The density, mean nearest-neighbour distance and band gap of crystals that contain tellurium

Using r2SCAN in the unnamed code, I worked out the density, mean nearest-neighbour distance and band gap for 8 crystals that contain tellurium, and these calculated values make up the table below. The mean atomic mass was not calculated but simply worked out from each formula.

```
crystal,density (g/cm³),mean nearest-neighbour distance (Å),mean atomic mass (u),band gap (eV)
La2BiTe (I4_1/amd),7.16,3.2804,153.60,0.00
CdPbTe2 (P4/mmm),7.57,3.1505,143.70,0.00
InAuTe2 (R3m),6.91,2.7501,141.75,0.00
PtTeSe (P3m1),9.35,2.6084,133.88,0.00
HgZnTe2 (P3m1),6.78,2.7039,130.29,0.39
Li2HgPbTe4 (I-42m),5.73,2.7677,116.51,0.23
Sn2TeS3 (R-3m),4.85,2.6480,76.87,0.34
BaLiLaTeO6 (F-43m),6.57,2.1168,50.68,3.93
```

Broadly speaking, the mean atomic mass falls as the band gap rises, though there are some exceptions. One exception concerns HgZnTe2 and Li2HgPbTe4. The band gap is larger for HgZnTe2 (0.39 eV) than for Li2HgPbTe4 (0.23 eV), while the mean atomic mass of HgZnTe2, at 130.29 u, is higher than that of Li2HgPbTe4, at 116.51 u.